The table below lists the maximum gap near the Fermi level and defect formation energy of 9 point defects in crystals that contain silicon, all calculated with PBEsol in Quantum ESPRESSO 7.5.

```
crystal    crystal structure                                                                                                defect  max. gap near the Fermi level (eV)  defect formation energy (eV)
Si3GeO8                 Cmmm                                                     Ge-on-Si antisite (site 1 of 2), cell of 24 atoms                                3.73                         3.343
Ca3SiO5                  R3m                                                             O vacancy (site 5 of 9), cell of 26 atoms                                2.58                         5.798
Mg2SiO4                 Pbam                                                                     Mg interstitial, cell of 29 atoms                                2.83                         7.179
Si3N4                 P6_3/m                                                                     Li interstitial, cell of 43 atoms                                4.12                         2.026
SiGe2SnO8               Cmmm                                                                          Ge vacancy, cell of 23 atoms                                1.91                        10.982
SnSiO4                  Cmmm                                 Si vacancy, +0.8% biaxial strain in the (001) plane, cell of 23 atoms                                2.11                        13.494
HfSiC2                P6_3mc  Si-on-C antisite (next to 1 Hf and 3 Si), +0.8% biaxial strain in the (0001) plane, cell of 32 atoms                                0.61                         0.633
Cr2MoSi6                C222                                                                   Cr-on-Mo antisite, cell of 36 atoms                                0.20                         0.287
Si5SnC6                   Cm                                                            Si vacancy (site 3 of 5), cell of 23 atoms                                2.08                         6.809
```

The largest maximum gap near the Fermi level belongs to the Li interstitial in Si3N4, with 4.12 eV, and the smallest maximum gap near the Fermi level to the Cr-on-Mo antisite in Cr2MoSi6, with 0.20 eV. Plotting the maximum gap near the Fermi level against the defect formation energy for this set gives no clear pattern. The defect energies refer to neutral defects, with atoms exchanged with the pure elements.